This table covers 16 gallium vacancies. The columns give density of states near the Fermi level, defect formation energy, outward shift of the neighbours and maximum shift of a host atom, calculated with PBEsol using the unnamed plane-wave code.

| crystal | crystal structure | defect | DOS within 0.4 eV of the Fermi level (states/eV per atom) | defect formation energy (eV) | mean outward shift of neighbours (Å) | max. shift of a host atom (Å) |
|---|---|---|---|---|---|---|
| ZrTi2Ga4 | I4/mmm | Ga vacancy, cell of 27 atoms | 0.75 | 2.7 | -0.059 | 0.08 |
| Ga4In2Sb3P3 | Pmm2 | Ga vacancy (next to 4 P), cell of 23 atoms | 0.25 | 3.2 | -0.312 | 0.58 |
| LaGa3Cu | I4mm | Ga vacancy (5-fold site), cell of 24 atoms | 0.41 | 1.9 | -0.143 | 0.17 |
| Ga5Sb4As | R3m | Ga vacancy (site 5 of 5), cell of 29 atoms | 0.23 | 2.1 | -0.353 | 0.37 |
| Nb3Ga | Pm-3n | Ga vacancy, cell of 31 atoms | 1.26 | 3.2 | 0.000 | 0.01 |
| GaInAsN | R3m | Ga vacancy, cell of 27 atoms | 0.17 | 2.5 | 0.040 | 0.48 |
| Cr2GaC | P6_3/mmc | Ga vacancy, cell of 31 atoms | 0.86 | 1.9 | 0.009 | 0.02 |
| Ga7Pt3 | Im-3m | Ga vacancy (7-fold site), cell of 39 atoms | 0.28 | 1.3 | -0.016 | 0.28 |
| Ga4In2Sb5As | Pm | Ga vacancy (site 3 of 4), cell of 23 atoms | 0.20 | 1.5 | -0.498 | 2.04 |
| LaGa3Pd2 | P6/mmm | Ga vacancy, cell of 35 atoms | 0.45 | 1.6 | -0.075 | 0.13 |
| LaMgGa | P-62m | Ga vacancy (next to 6 La and 3 Mg), cell of 26 atoms | 0.66 | 2.3 | 0.025 | 0.06 |
| Ga3Co2Ir | P4/mmm | Ga vacancy (next to 8 Co and 6 Ga), cell of 23 atoms | 0.46 | 2.1 | -0.014 | 0.10 |
| Ga4Ru3 | C2/m | Ga vacancy (7-fold site), cell of 34 atoms | 0.73 | 2.3 | -0.051 | 0.21 |
| Ga2In2Te5S | Cm | Ga vacancy (site 2 of 2), cell of 29 atoms | 0.21 | 1.4 | -0.055 | 1.00 |
| GaPt5P | P4/mmm | Ga vacancy, cell of 27 atoms | 0.42 | 2.6 | -0.018 | 0.03 |
| SrGa2Au2 | P4/nmm | Ga vacancy (5-fold site), cell of 29 atoms | 0.45 | 1.3 | -0.114 | 0.28 |

The highest density of states near the Fermi level belongs to the Ga vacancy in Nb3Ga. The lowest belongs to the Ga vacancy in GaInAsN. On the whole, the density of states near the Fermi level drops as the maximum shift of a host atom rises.

The tendency does not hold for the Ga vacancy in Ga4Ru3 and the Ga vacancy in GaPt5P. The Ga vacancy in Ga4Ru3 has a larger maximum shift of a host atom (0.21 Å vs. 0.03 Å). Its density of states near the Fermi level is nonetheless higher (0.73 states/eV per atom vs. 0.42 states/eV per atom). For the 4 crystals that contain indium, the mean density of states near the Fermi level is 0.21 states/eV per atom. For the rest it is 0.58 states/eV per atom.